# Mean nearest-neighbour distance and density of crystals that contain zirconium

For 9 crystals that contain zirconium we calculated the mean nearest-neighbour distance and density with r2SCAN+rVV10, running VASP 6.6.1, and the results are summarised below.

```
crystal     structure  mean nearest-neighbour distance (Å)  density (g/cm³)
ZrO2           Pca2_1                               2.0691              6.0
Zr2TiPb3O9       Cmmm                               2.1064              8.1
ZrTaCN            R3m                               2.2321             10.6
ZrZnNi4         F-43m                               2.4912              8.7
ZrTi2Si2Ge       Cmmm                               2.6163              5.4
ZrWSe4           P3m1                               2.6179              7.0
ZrS2         fluorite                               2.7018              4.2
ZrTiAl6          I4mm                               2.7737              3.8
ZrAl3          I4/mmm                               2.8241              4.2
```

In most cases a crystal with a higher density has a smaller mean nearest-neighbour distance. The tendency does not hold for ZrZnNi4 against ZrO2: the density is higher for ZrZnNi4 (8.7 g/cm³ against 6.0 g/cm³), whereas its mean nearest-neighbour distance is larger (2.4912 Å against 2.0691 Å). ZrAl3 has the largest mean nearest-neighbour distance in the table (2.8241 Å), and ZrO2 the smallest mean nearest-neighbour distance (2.0691 Å).